Here are density of states near the Fermi level and maximum atomic spin moment of 8 point defects in crystals that contain oxygen. Every number comes from an LDA calculation in VASP 6.6.1.

| crystal | crystal structure | defect | DOS within 0.4 eV of the Fermi level (states/eV per atom) | max. spin moment of an atom (μB) |
|---|---|---|---|---|
| Zn3CuO4 | C2/m | 8.33% Fe | 0.352 | 3.62 |
| CdO | rock salt | Cr-doped, cell of 32 atoms | 0.058 | 2.76 |
| Sr2FeCoO6 | Fm-3m | Fe-on-Co antisite, cell of 40 atoms | 0.374 | 2.49 |
| InFeO3 | P6_3/mmc | Fe-on-In antisite, cell of 30 atoms | 0.600 | 2.28 |
| CoO | R-3m | Co vacancy, cell of 27 atoms | 0.894 | 2.14 |
| Nb2VWO8 | P2/m | Se-doped, cell of 24 atoms | 0.541 | 1.36 |
| CoPdO2 | R-3m | 14.3% Fe | 0.411 | 0.84 |
| TiVO4 | Cmmm | O interstitial, cell of 25 atoms | 0.259 | 0.62 |

Density of states near the Fermi level and maximum atomic spin moment show no clear relation in this table. Maximum atomic spin moment ranges from 0.62 μB for the O interstitial in TiVO4 to 3.62 μB for Zn3CuO4 with 8.33% Fe.